## Exercise: comparing outward shift of the neighbours and maximum shift of a host atom across silicon vacancies

Let us work through a set of 17 silicon vacancies. Their outward shift of the neighbours and maximum shift of a host atom were calculated with GPAW 26.7.0 at the PBEsol level and are listed below.

```
crystal     crystal structure                                                                 defect  mean outward shift of neighbours (Å)  max. shift of a host atom (Å)
Si5Ge                    Imm2                            Si vacancy (next to 4 Si), cell of 29 atoms                                 -0.34                          0.453
SiP2                     Pa-3                                           Si vacancy, cell of 23 atoms                                 -0.11                          0.116
Ta3NbSi4C8              I-4m2                                           Si vacancy, cell of 31 atoms                                  0.23                          0.255
SiGe2                    C2/m  Si vacancy, +0.5% biaxial strain in the (001) plane, cell of 35 atoms                                 -0.26                          0.319
Si3Ge4Sn                 Pmm2                             Si vacancy (site 2 of 2), cell of 31 atoms                                 -0.29                          0.480
FeSiAs           half-Heusler                                           Si vacancy, cell of 23 atoms                                  0.05                          0.049
TaSiC2                    R3m                                           Si vacancy, cell of 27 atoms                                  0.34                          0.394
Si15Ge                   P3m1                           Si vacancy (site 13 of 15), cell of 47 atoms                                 -0.35                          0.636
SiGe7                      R3                                           Si vacancy, cell of 31 atoms                                 -0.38                          1.129
Si2Ge                    P3m1                             Si vacancy (site 4 of 8), cell of 47 atoms                                 -0.31                          0.431
Si2Ge3                    R3m                             Si vacancy (site 2 of 4), cell of 29 atoms                                 -0.32                          0.343
Si3N4                  P6_3/m                                           Si vacancy, cell of 27 atoms                                  0.10                          0.156
SiC                    P6_3mc                             Si vacancy (site 1 of 2), cell of 31 atoms                                  0.25                          0.319
Si                    diamond                                           Si vacancy, cell of 53 atoms                                 -0.18                          0.176
Si3Ge                    Cmcm                   Si vacancy (next to 1 Ge and 3 Si), cell of 31 atoms                                 -0.26                          0.425
SiGe5                   P-3m1                                           Si vacancy, cell of 35 atoms                                 -0.38                          0.624
Si7C                    P-43m                             Si vacancy (next to 1 C), cell of 31 atoms                                  0.39                          0.392
```

- The 4 crystals that contain carbon have a mean outward shift of the neighbours of 0.30 Å. For the others, the mean is -0.23 Å.
- Now compare outward shift of the neighbours with maximum shift of a host atom. On the whole, the crystals with a larger outward shift of the neighbours are the ones whose maximum shift of a host atom is smaller.
- A departure from this is found for the Si vacancy in TaSiC2 and the Si vacancy in Si. Although the outward shift of the neighbours of the Si vacancy in TaSiC2 is larger (0.34 Å versus -0.18 Å), its maximum shift of a host atom is larger (0.394 Å versus 0.176 Å).